Mean nearest-neighbour distance, formation energy and density in crystals that contain silicon, computed values

For 6 crystals that contain silicon, mean nearest-neighbour distance, formation energy and density were computed using r2SCAN+rVV10 in the unnamed code, and the results are collected below.

```
crystal            mean nearest-neighbour distance (Å)  formation energy (eV/atom)  density (g/cm³)
Hf6Co3NiSi6 (Cm)                                  2.43                      -0.856           10.294
Ru6MoSi6 (P6/mmm)                                 2.41                      -0.241            7.976
NiPdSiGe (P2_1/m)                                 2.36                      -0.416            7.907
FeSi (P2_13)                                      2.25                      -0.304            6.567
Hf3Si4Ge4C3 (R3m)                                 2.18                       0.181            6.904
In2CdSiO6 (P-6m2)                                 1.93                      -1.766            6.187
```

The density ranges from 6.187 g/cm³ for In2CdSiO6 to 10.294 g/cm³ for Hf6Co3NiSi6. A higher density tends to come with a larger mean nearest-neighbour distance in this set. Compare Hf3Si4Ge4C3 with FeSi. The density of Hf3Si4Ge4C3 is 6.904 g/cm³, that of FeSi 6.567 g/cm³, and yet the mean nearest-neighbour distance of Hf3Si4Ge4C3 (2.18 Å) is smaller than that of FeSi (2.25 Å).